We calculated the mean nearest-neighbour distance, density of states near the Fermi level and surface energy of 12 films with (101) faces with PBEsol, using Quantum ESPRESSO. The results are listed below.

| crystal | crystal structure | film | mean nearest-neighbour distance (Å) | DOS within 0.2 eV of the Fermi level (states/eV per atom) | surface energy (J/m²) |
|---|---|---|---|---|---|
| PdPt(101) | P4/mmm | 13.5 Å | 2.733 | 1.91 | 1.81 |
| Co2B(101) | I4/mcm | 6.4 Å | 2.035 | 1.22 | 3.13 |
| TiGa(101) | P4/mmm | 9.1 Å | 2.733 | 1.06 | 1.76 |
| CsK(101) | P4/mmm | 11.7 Å | 4.764 | 0.93 | 0.09 |
| TlNi2Se2(101) | I4/mmm | 7.3 Å | 2.358 | 0.93 | 0.47 |
| Hf2Ge(101) | I4/mcm | 8.2 Å | 2.740 | 0.72 | 2.20 |
| Ni2B(101) | I4/mcm | 8.0 Å | 2.036 | 0.61 | 2.68 |
| HfWO4(101) | P4/mmm | 11.5 Å | 2.062 | 0.57 | 1.04 |
| Cd(101) | I4/mmm | 13.9 Å | 2.976 | 0.40 | 0.73 |
| Na2Au(101) | I4/mcm | 6.6 Å | 2.883 | 0.29 | 0.40 |
| Hg(101) | I4/mmm | 12.5 Å | 3.155 | 0.24 | 0.27 |
| CoNiSi4(101) | P4/mmm | 9.2 Å | 2.288 | 0.22 | 1.52 |

Compared pair by pair, the crystal whose mean nearest-neighbour distance is larger usually has the lower surface energy. Hf2Ge(101) and HfWO4(101) go against this tendency. Hf2Ge(101) has the larger mean nearest-neighbour distance (2.740 Å against 2.062 Å), yet its surface energy is higher: 2.20 J/m² against 1.04 J/m². The same happens with PdPt(101) and CoNiSi4(101): PdPt(101) has the larger mean nearest-neighbour distance, 2.733 Å versus 2.288 Å, while its surface energy, 1.81 J/m², is higher than that of CoNiSi4(101), 1.52 J/m². The surface energy ranges from 0.09 J/m² for CsK(101) to 3.13 J/m² for Co2B(101). Co2B(101) and HfWO4(101) have nearly the same mean nearest-neighbour distance, 2.035 Å and 2.062 Å, but clearly different surface energies: 3.13 J/m² and 1.04 J/m².